## Calculated elastic constant C12, elastic constant C13, elastic constant C33 and Young's modulus for crystals of four elements

The table below gives the elastic constant C12, elastic constant C13, elastic constant C33 and Young's modulus for 19 crystals of four elements. All numbers come from PET-MAD-S 1.6 calculations run in UPET 0.3.1.

```
crystal,structure,C12 (GPa),C13 (GPa),C33 (GPa),Young's modulus (GPa)
Ru2Mo2P3C,P3m1,153.44,174.47,451.1,286
HfVCN,R3m,159.75,148.93,435.8,400
Zr2HfCN2,P3m1,103.36,128.17,366.0,357
YScInN3,I4mm,72.16,120.29,272.2,276
Zr4AlSiN2,P-6m2,82.49,95.42,227.2,227
YVCu2Si4,P4mm,85.48,84.62,182.5,177
YSc2GaN4,R3m,124.11,83.97,389.5,267
CdPdPtSb,P3m1,110.08,83.34,173.0,71
ScAlBiN3,P3m1,134.14,80.03,374.1,224
Hf4Al2CN,P-3m1,51.76,76.61,274.3,273
LuAl2GaS6,R3,76.06,57.68,140.8,90
La2Au2GePb,P3m1,63.49,54.87,65.2,67
Ti2Al12WMo,I4/mmm,25.07,37.74,256.7,212
LiAlCd2Se4,I-42m,31.44,37.04,56.1,48
CdHgTeSe,R3m,32.65,31.29,63.3,34
K2ZnCl2F2,I4/mmm,7.84,22.64,81.1,30
RbPb2PBr2,P-6m2,22.69,21.22,59.6,37
Cs2TiAg2Se4,P4_2/mcm,13.56,15.07,35.5,34
K6NbVSe8,R3,17.40,12.41,29.1,14
```

The Young's modulus and the elastic constant C33 seem to rise together. There may be exceptions to this. Comparing LiAlCd2Se4 and K2ZnCl2F2 shows an exception. The Young's modulus is higher for LiAlCd2Se4 (48 GPa) than for K2ZnCl2F2 (30 GPa). The elastic constant C33, however, is lower for LiAlCd2Se4 (56.1 GPa) than for K2ZnCl2F2 (81.1 GPa). Of all crystals in the table, HfVCN has the highest Young's modulus, at 400 GPa. K6NbVSe8 has the lowest Young's modulus, at 14 GPa.